# Summary of defect formation energy and density of states near the Fermi level across point defects in crystals that contain cobalt

Below are 10 point defects in crystals that contain cobalt with their defect formation energy and density of states near the Fermi level. All values were calculated with PBEsol in VASP.

```
crystal    crystal structure                                                      defect  defect formation energy (eV)  DOS within 0.4 eV of the Fermi level (states/eV per atom)
Al3CoRhRu               Amm2  Al vacancy (next to 2 Co, 4 Rh and 2 Ru), cell of 23 atoms                           4.2                                                      0.590
CoIrSi4                 R-3m                         Si-on-Co antisite, cell of 24 atoms                           2.6                                                      0.294
CoNi3Si4                  Pm                  Ni vacancy (site 2 of 3), cell of 31 atoms                           2.1                                                      0.297
Al7Co                  P-6m2                  Al vacancy (site 1 of 4), cell of 31 atoms                           1.9                                                      0.527
CoCu                    R-3m                                Cu vacancy, cell of 31 atoms                           1.6                                                      1.010
NbCo4W                 F-43m                          W-on-Co antisite, cell of 24 atoms                           0.7                                                      1.440
HfCo4Mo                F-43m                         Mo-on-Co antisite, cell of 24 atoms                           0.6                                                      1.444
Al4CoCu               P4/mmm                         Co-on-Al antisite, cell of 24 atoms                           0.2                                                      0.502
CoNiSi4                 R-3m                         Co-on-Ni antisite, cell of 24 atoms                          -0.3                                                      0.222
CoNi3Pd4                R-3m                         Pd-on-Co antisite, cell of 32 atoms                          -0.4                                                      1.400
```

As far as this table goes, knowing the density of states near the Fermi level of a crystal tells you little about its defect formation energy. The Mo-on-Co antisite in HfCo4Mo has the highest density of states near the Fermi level in the table, at 1.444 states/eV per atom, and the Co-on-Ni antisite in CoNiSi4 the lowest, at 0.222 states/eV per atom. All defects here are neutral, with energies given for exchange of atoms with the pure elements.